Values of minimum optical phonon frequency and density of states near the Fermi level calculated for crystals that contain aluminium

Calculations with optB88-vdW, carried out in CP2K, provided the minimum optical phonon frequency and density of states near the Fermi level of the 11 crystals that contain aluminium given in the table.

```json
[
  {"crystal": "Al2TeSe2 (R3m)", "min. optical phonon at Γ (cm⁻¹)": -101, "DOS within 0.2 eV of the Fermi level (states/eV per atom)": 0.20},
  {"crystal": "Al6CuRu2 (C2/m)", "min. optical phonon at Γ (cm⁻¹)": 106, "DOS within 0.2 eV of the Fermi level (states/eV per atom)": 0.21},
  {"crystal": "AlCu (WC type)", "min. optical phonon at Γ (cm⁻¹)": 182, "DOS within 0.2 eV of the Fermi level (states/eV per atom)": 0.25},
  {"crystal": "BaAl4 (I4/mmm)", "min. optical phonon at Γ (cm⁻¹)": 66, "DOS within 0.2 eV of the Fermi level (states/eV per atom)": 0.26},
  {"crystal": "Li2AlPt (F-43m)", "min. optical phonon at Γ (cm⁻¹)": 196, "DOS within 0.2 eV of the Fermi level (states/eV per atom)": 0.34},
  {"crystal": "Al3AsSeS2 (Cm)", "min. optical phonon at Γ (cm⁻¹)": -264, "DOS within 0.2 eV of the Fermi level (states/eV per atom)": 0.37},
  {"crystal": "Al3Ru2 (P-3m1)", "min. optical phonon at Γ (cm⁻¹)": 143, "DOS within 0.2 eV of the Fermi level (states/eV per atom)": 0.39},
  {"crystal": "TiAl2 (Cmmm)", "min. optical phonon at Γ (cm⁻¹)": 205, "DOS within 0.2 eV of the Fermi level (states/eV per atom)": 0.44},
  {"crystal": "AlGaCo2 (P4/mmm)", "min. optical phonon at Γ (cm⁻¹)": 174, "DOS within 0.2 eV of the Fermi level (states/eV per atom)": 0.54},
  {"crystal": "AlTc2 (I4/mmm)", "min. optical phonon at Γ (cm⁻¹)": 253, "DOS within 0.2 eV of the Fermi level (states/eV per atom)": 0.57},
  {"crystal": "AlWS4 (Cmmm)", "min. optical phonon at Γ (cm⁻¹)": -129, "DOS within 0.2 eV of the Fermi level (states/eV per atom)": 0.60}
]
```

The density of states near the Fermi level does not follow the minimum optical phonon frequency in any clear way for these crystals. With 0.60 states/eV per atom, AlWS4 has the highest density of states near the Fermi level of all crystals in the table, whereas the density of states near the Fermi level of Al2TeSe2 is lowest, at 0.20 states/eV per atom. By convention, imaginary phonon frequencies are reported as negative values in the table. Any such value indicates that the structure is unstable in the form considered.